### Crystals of two elements: elastic constant C33, density, transverse speed of sound and maximum zone-centre phonon frequency without LO shift

For 7 crystals of two elements I give here the elastic constant C33, density, transverse speed of sound and maximum zone-centre phonon frequency without LO shift. The values come from my own calculations with Stillinger-Weber, run in LAMMPS 22 Jul 2025.

| crystal | C33 (GPa) | density (g/cm³) | transverse speed of sound (km/s) | max. phonon at Γ, no LO shift (cm⁻¹) |
|---|---|---|---|---|
| HgTe (P6_422) | 91 | 8.7 | 0.87 | 155.86 |
| HgSe (wurtzite) | 82 | 8.2 | 1.51 | 216.31 |
| CdSe (wurtzite) | 101 | 5.7 | 2.33 | 259.75 |
| ZnTe (wurtzite) | 82 | 5.6 | 1.89 | 279.53 |
| ZnSe (wurtzite) | 103 | 5.3 | 2.27 | 337.81 |
| CdS (wurtzite) | 123 | 4.8 | 2.94 | 382.98 |
| ZnS (wurtzite) | 112 | 4.1 | 2.33 | 473.80 |

Where one crystal has a higher elastic constant C33 than another, its transverse speed of sound is usually higher too. HgTe has a higher elastic constant C33 than ZnTe (91 GPa against 82 GPa), yet its transverse speed of sound is lower: 0.87 km/s against 1.89 km/s.